The table lists bulk modulus, formation energy and effective hole mass for 12 crystals of three elements. All values were calculated with r2SCAN+D3(BJ)-ATM in the unnamed code.

| crystal | bulk modulus (GPa) | formation energy (eV/atom) | hole mass (mₑ) |
|---|---|---|---|
| Si3SnO8 (Immm) | 277.49 | −2.55 | 1.343 |
| TiSiO4 (P-42_1m) | 270.28 | −3.06 | 1.827 |
| Sc4InN5 (I4/m) | 210.97 | −1.78 | 0.460 |
| AlInO3 (R3c) | 193.59 | −2.56 | 2.770 |
| AsPO4 (Cmcm) | 88.73 | −1.69 | 0.579 |
| Al3AsP2 (Cmc2_1) | 87.52 | −0.68 | 0.422 |
| Al3As2P (Cmc2_1) | 82.60 | −0.64 | 0.379 |
| LiAuO (I4/mmm) | 81.71 | −1.09 | 1.733 |
| Al6As5P (P31m) | 80.17 | −0.62 | 0.352 |
| Al3Sb2As (P3m1) | 62.26 | −0.31 | 0.281 |
| In2SeS (Pmn2_1) | 29.84 | −0.70 | 0.448 |
| Na3LiH4 (Pm-3m) | 27.92 | −0.32 | 1.058 |

Sorting by the bulk modulus roughly sorts the crystals by the formation energy in reverse. The tendency does not hold for Al3AsP2 and LiAuO. Al3AsP2 has a higher bulk modulus (87.52 GPa vs. 81.71 GPa). Its formation energy is nonetheless higher (−0.68 eV/atom vs. −1.09 eV/atom). Averaged over the 5 crystals that contain oxygen, the bulk modulus is 182.36 GPa. The remaining crystals give 83.04 GPa.